We calculated the maximum gap near the Fermi level, substitution energy and change in volume per atom of 6 point defects in crystals that contain selenium at the PBE+D3(BJ) level with VASP 6.6.1. The values are listed in the table below.

```
crystal   crystal structure                                                                defect  max. gap near the Fermi level (eV)  substitution energy (eV)  change in volume (%)
HfSe2             CdI2 type                                            Lu-doped, cell of 27 atoms                               0.326                    -0.209                 0.169
Al2SeS                  R3m                                            Ge-doped, cell of 28 atoms                               1.296                     1.678                -1.344
WMoTeSe3               P3m1                                             I-doped, cell of 36 atoms                               0.272                     0.749                 1.247
Sb2TeSeS                R3m  Cl-doped, −1.5% biaxial strain in the (0001) plane, cell of 35 atoms                               0.358                     0.314                 1.048
Se                   P3_121                                            Br-doped, cell of 27 atoms                               0.226                     0.466                 0.489
W4Te3Se5               P3m1                                             I-doped, cell of 36 atoms                               0.512                     0.892                -0.237
```

The values of change in volume per atom span the interval between -1.344 %, for Ge-doped Al2SeS, and 1.247 %, for I-doped WMoTeSe3. Crystals with a larger maximum gap near the Fermi level generally have a smaller change in volume per atom, although the trend is not without exceptions. A comparison of I-doped WMoTeSe3 and Br-doped Se runs against this tendency. I-doped WMoTeSe3 has the larger maximum gap near the Fermi level of the two (0.272 eV against 0.226 eV), while its change in volume per atom (1.247 %) is larger than that of Br-doped Se (0.489 %). The 3 crystals that contain tellurium have a mean change in volume per atom of 0.686 %, compared with -0.229 % for the remainder.

Defect energies are reported for neutral defects, with atoms exchanged with the pure elements.